# Films that contain arsenic: minimum direct gap, electron affinity, surface energy and ionisation energy from calculation

The table lists the calculated minimum direct gap, electron affinity, surface energy and ionisation energy of 8 films that contain arsenic, obtained at the PBE level with the unnamed code.

| crystal | crystal structure | film | minimum direct gap (eV) | electron affinity (eV) | surface energy (J/m²) | ionisation energy (eV) |
|---|---|---|---|---|---|---|
| Ca4LiGaAs4(010) | Cm | 6.4 Å | 0.445 | 3.20 | 0.8 | 3.57 |
| Ga2AsN(11-20) | R3m | 3.6 Å | 2.164 | 3.51 | 0.1 | 5.41 |
| In2AsP(11-20) | R3m | 4.3 Å | 1.685 | 3.57 | 0.4 | 5.25 |
| GaAs(110) | zinc blende | 4.1 Å | 1.738 | 3.71 | 0.4 | 5.22 |
| GaInAsN(11-20) | R3m | 3.8 Å | 1.781 | 3.74 | 0.4 | 5.37 |
| Al6SbAs3P2(010) | Cm | 18.2 Å | 1.427 | 3.82 | 0.6 | 5.12 |
| AlTlAsP(010) | Pm | 6.2 Å | 0.962 | 4.49 | 0.5 | 5.12 |
| GaIn5As6(010) | Cm | 19.5 Å | 0.265 | 4.52 | 0.5 | 4.78 |

The minimum direct gap and the ionisation energy tended to go up together in this table. One exception was Ca4LiGaAs4(010) compared with GaIn5As6(010). Its minimum direct gap was larger, at 0.445 eV versus 0.265 eV, but its ionisation energy, at 3.57 eV, was lower than the 4.78 eV of GaIn5As6(010). Among these crystals, Ga2AsN(11-20) had the highest ionisation energy, at 5.41 eV, and Ca4LiGaAs4(010) the lowest, at 3.57 eV.